Below are the substitution energy, change in volume per atom and distance to the site's neighbours of 11 nitrogen-doped crystals that contain oxygen. All values were calculated with SevenNet-l3i5 in SevenNet 0.13.0.

```json
[
  {"crystal": "InCu7O4", "crystal structure": "P2/m", "defect": "N-doped, cell of 24 atoms", "substitution energy (eV)": 2.481, "change in volume (%)": -0.4, "mean distance to neighbours (Å)": 1.834},
  {"crystal": "Ba2Nb5O9", "crystal structure": "P4/mmm", "defect": "N-doped, cell of 32 atoms", "substitution energy (eV)": 2.613, "change in volume (%)": 0.0, "mean distance to neighbours (Å)": 2.055},
  {"crystal": "Sc2GaInO6", "crystal structure": "Cm", "defect": "N-doped, cell of 30 atoms", "substitution energy (eV)": 4.875, "change in volume (%)": 0.0, "mean distance to neighbours (Å)": 1.866},
  {"crystal": "Ba2NbGaO6", "crystal structure": "P4/mmm", "defect": "N-doped, cell of 40 atoms", "substitution energy (eV)": 4.449, "change in volume (%)": 0.2, "mean distance to neighbours (Å)": 1.983},
  {"crystal": "CeO2", "crystal structure": "fluorite", "defect": "N-doped, cell of 24 atoms", "substitution energy (eV)": 4.942, "change in volume (%)": 0.2, "mean distance to neighbours (Å)": 2.372},
  {"crystal": "La2O3", "crystal structure": "P6/mmm", "defect": "N-doped, cell of 30 atoms", "substitution energy (eV)": 4.966, "change in volume (%)": 0.3, "mean distance to neighbours (Å)": 2.442},
  {"crystal": "LiAsO3", "crystal structure": "R-3", "defect": "N-doped, cell of 40 atoms", "substitution energy (eV)": 4.390, "change in volume (%)": 0.3, "mean distance to neighbours (Å)": 1.914},
  {"crystal": "MgZn3O4", "crystal structure": "Cm", "defect": "N-doped, −2.4% biaxial strain in the (11-20) plane, cell of 32 atoms", "substitution energy (eV)": 5.211, "change in volume (%)": 0.3, "mean distance to neighbours (Å)": 1.998},
  {"crystal": "Ba2LaTaO6", "crystal structure": "R-3", "defect": "N-doped, cell of 30 atoms", "substitution energy (eV)": 5.009, "change in volume (%)": 0.4, "mean distance to neighbours (Å)": 1.979},
  {"crystal": "Sr2ZrHfO6", "crystal structure": "I4/m", "defect": "N-doped, cell of 40 atoms", "substitution energy (eV)": 5.029, "change in volume (%)": 0.6, "mean distance to neighbours (Å)": 2.094},
  {"crystal": "Sr2TaGaO6", "crystal structure": "I4/m", "defect": "N-doped, cell of 30 atoms", "substitution energy (eV)": 4.928, "change in volume (%)": 0.8, "mean distance to neighbours (Å)": 1.936}
]
```

The change in volume per atom ranges from -0.4 % for N-doped InCu7O4 to 0.8 % for N-doped Sr2TaGaO6. The change in volume per atom and the substitution energy tend to rise together: a larger change in volume per atom usually goes with a higher substitution energy. The tendency does not hold for N-doped Sr2TaGaO6 and N-doped MgZn3O4. Although the change in volume per atom of N-doped Sr2TaGaO6 is larger (0.8 % against 0.3 %), its substitution energy is lower (4.928 eV against 5.211 eV). Each defect is neutral, and its energy is calculated for atoms exchanged with the pure elements.